### Band gap, ionisation energy and electron affinity of films that contain germanium

For 7 films that contain germanium, the table reports the band gap, ionisation energy and electron affinity. These are calculated values: VASP was used with optB86b-vdW throughout. Before these calculations, all structures were relaxed with a different method, r2SCAN.

```
crystal            crystal structure             film  band gap (eV)  ionisation energy (eV)  electron affinity (eV)
Si3GeSn2(100)                   Imm2  8.2 Å, H-capped            0.6                     4.5                     3.9
CaGaGeH(11-20)                  P3m1            4.2 Å            0.6                     4.2                     3.6
GeSn2Te2Se(11-20)               P3m1            8.5 Å            0.7                     4.9                     4.1
Ge2SiN4(010)                  P2_1/m            6.0 Å            1.4                     6.3                     4.9
Ge2N2O(110)                   Cmc2_1           19.7 Å            2.2                     6.7                     4.5
Si3Ge(100)                    Pmn2_1  7.8 Å, H-capped            1.7                     5.0                     3.2
SiGeSn(11-20)                   P3m1  6.2 Å, H-capped            1.3                     4.8                     3.5
```

As a general tendency, the ionisation energy is higher where the band gap is larger. Not every pair follows the trend. Si3Ge(100), whose band gap is larger than that of Ge2SiN4(010) (1.7 eV versus 1.4 eV), has an ionisation energy of 5.0 eV, which is lower than the 6.3 eV found for Ge2SiN4(010). Averaged over the 3 crystals that contain tin, the band gap is 0.9 eV. For the remaining crystals the mean is 1.5 eV.